Table of density of states near the Fermi level and surface energy for films with (001) faces that contain tungsten

Calculated density of states near the Fermi level and surface energy of 19 films with (001) faces that contain tungsten (PBEsol, VASP).

```
crystal       crystal structure    film  DOS within 0.2 eV of the Fermi level (states/eV per atom)  surface energy (J/m²)
CoWB(001)                  Pnma  13.1 Å                                                       0.58                    4.4
W(001)                      bcc   6.3 Å                                                       1.20                    4.3
WC(001)                    Cmcm   4.5 Å                                                       0.71                    3.8
W2C(001)                   Pbcn  10.4 Å                                                       0.64                    3.8
W2Mo3(001)                 C2/m   8.1 Å                                                       0.91                    3.8
Nb2W5(001)                 C2/m  15.7 Å                                                       0.67                    3.7
WMo(001)                 P2_1/m  10.3 Å                                                       0.75                    3.7
W3Mo2(001)                 C2/m  10.0 Å                                                       0.71                    3.6
VW2(001)                   Fmmm  13.0 Å                                                       0.70                    3.3
WMo2Si6(001)               Immm   9.6 Å                                                       0.49                    2.9
WSi2(001)                I4/mmm  11.7 Å                                                       0.51                    2.8
W2MoSi6(001)               Fmmm   6.8 Å                                                       0.69                    2.6
NbW2Si6(001)               Fmmm  20.5 Å                                                       0.40                    2.6
WP(001)                    Pnma   6.2 Å                                                       0.78                    2.5
Nb2W(001)                  Fmmm  20.6 Å                                                       0.89                    2.4
TiAlW(001)                 Fmm2  20.9 Å                                                       1.01                    2.3
WO2(001)                 rutile   4.0 Å                                                       0.28                    2.0
WGe2(001)                I4/mmm  16.4 Å                                                       0.62                    1.8
WSiGe(001)                 C2/m   6.0 Å                                                       0.64                    1.7
```

The density of states near the Fermi level is highest for W(001) (1.20 states/eV per atom) and lowest for WO2(001) (0.28 states/eV per atom). Here the surface energy says little about the density of states near the Fermi level. Mean density of states near the Fermi level: 0.55 states/eV per atom for the 5 crystals that contain silicon, 0.75 states/eV per atom for the rest.